### Summary of elastic constant C12, Poisson's ratio and shear modulus for crystals with the Heusler structure

Calculations with PET-OMat-S in UPET 0.3.1 were carried out for 12 crystals with the Heusler structure, and the resulting elastic constant C12, Poisson's ratio and shear modulus are collected below.

```
crystal  C12 (GPa)  Poisson's ratio  shear modulus (GPa)
Ac2ZnHg         35            0.337                14.85
Eu2AlHg         27            0.253                20.24
CuAgPd2        130            0.410                25.17
In2CoCu         95            0.381                26.20
Ga2CoCu        129            0.399                28.98
TiAl2Ni        103            0.382                29.37
TiAl2Ag         87            0.362                29.83
MnNi2Sn        139            0.400                30.41
MnRh2Sn        164            0.405                33.75
AlCo2Ag        143            0.378                40.00
Al2CoCu        127            0.315                61.29
ZrFe2Sn         83            0.234                96.79
```

- On the whole, the elastic constant C12 is higher where the Poisson's ratio is higher, although the tendency is not strict.
- An exception is seen for Ga2CoCu and AlCo2Ag: Ga2CoCu has the higher Poisson's ratio of the two (0.399 against 0.378), yet its elastic constant C12 is lower (129 GPa against 143 GPa).
- The tendency is also broken by In2CoCu and Al2CoCu: the Poisson's ratio is higher for In2CoCu (0.381) than for Al2CoCu (0.315), yet the elastic constant C12 of In2CoCu, 95 GPa, is lower than the 127 GPa found for Al2CoCu.